**Calculated maximum gap near the Fermi level and maximum atomic spin moment for point defects in crystals that contain oxygen**

For 9 point defects in crystals that contain oxygen, the table gives maximum gap near the Fermi level and maximum atomic spin moment. Everything in it was computed with PBE0@PBE in GPAW. Before these calculations, the structures had been relaxed with PBEsol, which is another method.

| crystal | crystal structure | defect | max. gap near the Fermi level (eV) | max. spin moment of an atom (μB) |
|---|---|---|---|---|
| NaClO4 | Cmcm | Cl vacancy, cell of 35 atoms | 2.25 | 0.503 |
| BaCaGa4O8 | Imm2 | Ga vacancy, cell of 27 atoms | 2.74 | 0.383 |
| Na3SbO3 | I-43m | Li interstitial, cell of 29 atoms | 3.00 | 0.026 |
| Al3GaO6 | R3 | W-doped, cell of 40 atoms | 3.86 | 2.027 |
| GeO2 | I4_1/amd | N-doped, cell of 30 atoms | 3.94 | 0.302 |
| SiGe2SnO8 | C2 | Al-doped, cell of 24 atoms | 3.99 | 0.168 |
| Al2O3 | R-3c | N-doped, cell of 40 atoms | 4.33 | 0.267 |
| HfO2 | I4_1/amd | Nb-doped, −0.5% biaxial strain in the (001) plane, cell of 30 atoms | 4.46 | 0.648 |
| SiO2 | P4_12_12 | 12.5% B | 6.42 | 0.140 |

The maximum atomic spin moment ranges from 0.026 μB for the Li interstitial in Na3SbO3 up to 2.027 μB for W-doped Al3GaO6. I don't see any clear relation between the maximum gap near the Fermi level and the maximum atomic spin moment in this table.